UPET was used with PET-OMat-S+D3(BJ) to calculate the shear modulus and minimum optical phonon frequency of 13 crystals of space group C2/m. The table gives the results.

| crystal | shear modulus (GPa) | min. optical phonon at Γ (cm⁻¹) |
|---|---|---|
| ScAl5N6 | 189.80 | 251.2 |
| YAlInN3 | 107.91 | 108.0 |
| PtSnSe2S2 | 22.38 | 79.2 |
| ZnCdCl4 | 10.13 | 55.3 |
| BiSbSe3 | 19.70 | 45.6 |
| MgCdI4 | 9.44 | 45.4 |
| Sb2TeSeS | 15.99 | 43.0 |
| CaCdI4 | 6.61 | 36.5 |
| NbBiCl8 | 5.95 | 32.9 |
| InAgCl4 | 8.38 | 31.5 |
| NbBiBr8 | 6.02 | 28.9 |
| WMoTe4 | 35.93 | 27.6 |
| NbBiI8 | 6.61 | 22.9 |

- The minimum optical phonon frequency tends to follow the shear modulus. It is mostly higher where the shear modulus is higher.
- Check WMoTe4 and MgCdI4 for yourself. WMoTe4 has the higher shear modulus (35.93 GPa, against 9.44 GPa for MgCdI4), yet its minimum optical phonon frequency (27.6 cm⁻¹) is lower than that of MgCdI4 (45.4 cm⁻¹).
- The tendency fails for NbBiI8 and NbBiCl8 too. With 6.61 GPa against 5.95 GPa, NbBiI8 has the higher shear modulus. Its minimum optical phonon frequency, 22.9 cm⁻¹, is lower than the 32.9 cm⁻¹ found for NbBiCl8.
- In minimum optical phonon frequency, ScAl5N6 leads the table with 251.2 cm⁻¹. NbBiI8 comes last with 22.9 cm⁻¹.